Maximum gap near the Fermi level and maximum atomic spin moment for a set of point defects in crystals that contain silicon

The following values of the maximum gap near the Fermi level and maximum atomic spin moment refer to 12 point defects in crystals that contain silicon and were obtained from PBEsol+D3(BJ) calculations performed with SIESTA. Relaxation of the crystal structures had been carried out beforehand with PBEsol.

| crystal | crystal structure | defect | max. gap near the Fermi level (eV) | max. spin moment of an atom (μB) |
|---|---|---|---|---|
| ZnCdSiO4 | I2_12_12_1 | P-doped, cell of 28 atoms | 0.697 | 0.6 |
| Zn4SiSnO8 | I-4 | Zn vacancy, cell of 27 atoms | 1.910 | 0.3 |
| ZnSiAs2 | I-42d | As vacancy, cell of 31 atoms | 0.414 | 0.2 |
| Mg2SiGeN4 | P2_1 | Mg vacancy (site 1 of 2), cell of 31 atoms | 2.771 | 0.4 |
| SiGeO4 | P2_1 | Si vacancy, cell of 23 atoms | 1.808 | 1.0 |
| NaAlSi2O6 | C2/c | Al vacancy, cell of 39 atoms | 5.075 | 0.5 |
| Si3N4 | P6_3/m | N vacancy (site 1 of 2), cell of 41 atoms | 2.289 | 0.2 |
| SiO2 | C2/c | Ga-doped, cell of 24 atoms | 5.088 | 0.2 |
| Si5GeN8 | I-4 | N vacancy (next to 1 Ge and 2 Si), cell of 27 atoms | 1.211 | 0.3 |
| Si2CO6 | C2 | 25% B | 6.079 | 0.2 |
| Si2GeN4 | Pm | Ge vacancy (site 2 of 2), cell of 27 atoms | 3.120 | 0.9 |
| Si3Ge3N8 | P-6 | N vacancy (next to 3 Si), cell of 27 atoms | 2.090 | 0.2 |

The values of the maximum atomic spin moment and of the maximum gap near the Fermi level appear largely unrelated in the present selection. A mean maximum gap near the Fermi level of 1.007 eV is found for the 3 entries that contain zinc, compared with 3.281 eV for the rest of the table. At the upper end of the maximum gap near the Fermi level values stands Si2CO6 with 25% B, with 6.079 eV. At the lower end stands the As vacancy in ZnSiAs2, with 0.414 eV.